We calculate mean nearest-neighbour distance, formation energy and density for 9 crystals of space group P-6 with PET-OMat-S, running UPET, and list the results below.

```
crystal    mean nearest-neighbour distance (Å)  formation energy (eV/atom)  density (g/cm³)
Si3Pb3N8                                  1.87                       0.094             6.87
TaNb2V3C6                                 2.04                      −0.035             7.22
ZrRuWN3                                   2.12                      −0.209            10.00
Hf6FeTeS                                  2.66                      −0.497            12.33
CaCuGeSe3                                 2.57                      −0.514             4.77
Ti6FeTeS                                  2.51                      −0.582             5.81
Zr6FeTeS                                  2.70                      −0.632             7.10
HfMoN2                                    2.10                      −1.049            10.80
KY3TeSeS3                                 2.68                      −1.391             2.75
```

For the formation energy, Si3Pb3N8 leads the table with 0.094 eV/atom, and KY3TeSeS3 comes last with −1.391 eV/atom. The table shows the mean nearest-neighbour distance mostly running against the formation energy: higher formation energy, smaller mean nearest-neighbour distance. Compare Hf6FeTeS with HfMoN2: the formation energy of Hf6FeTeS is higher (−0.497 eV/atom against −1.049 eV/atom), and still its mean nearest-neighbour distance is larger, at 2.66 Å against 2.10 Å.